**Table of volume per atom and elastic constant C12 for crystals that contain tantalum**

For 16 crystals that contain tantalum, we calculated the volume per atom and elastic constant C12 with MACE-MPA-0, running MACE. Here is what came out.

| crystal | volume per atom (Å³) | C12 (GPa) |
|---|---|---|
| TaCrMo2N4 (P-6m2) | 9.948 | 246.9 |
| TiTaRu4 (F-43m) | 15.411 | 229.3 |
| TiTaMoC3 (P3m1) | 10.593 | 181.7 |
| TaNb3SiC3 (P3m1) | 12.584 | 176.4 |
| TaAlRu2 (P4/mmm) | 14.839 | 174.1 |
| TaNb2W2 (I4/mmm) | 17.318 | 167.2 |
| HfTaGe2 (P4/mmm) | 18.699 | 150.0 |
| TaNb3 (Pm-3n) | 18.674 | 147.3 |
| Ta3Pd (Pm-3n) | 17.042 | 142.3 |
| Ta4GeSnC4 (P3m1) | 15.633 | 134.1 |
| Ta4PtSnC4 (P3m1) | 15.681 | 131.6 |
| TiTa2SiC2 (P-3m1) | 12.707 | 124.8 |
| ZrTaSiC (R3m) | 15.025 | 115.3 |
| TaAlSiC (R3m) | 13.268 | 109.2 |
| ZrTaSi2 (R-3m) | 17.931 | 53.8 |
| Li2TaAsO6 (R3) | 9.955 | 50.8 |

As far as this table goes, the volume per atom and the elastic constant C12 look unrelated. None of the other crystals reaches the volume per atom of HfTaGe2, which is 18.699 Å³, and none goes below that of TaCrMo2N4, which is 9.948 Å³.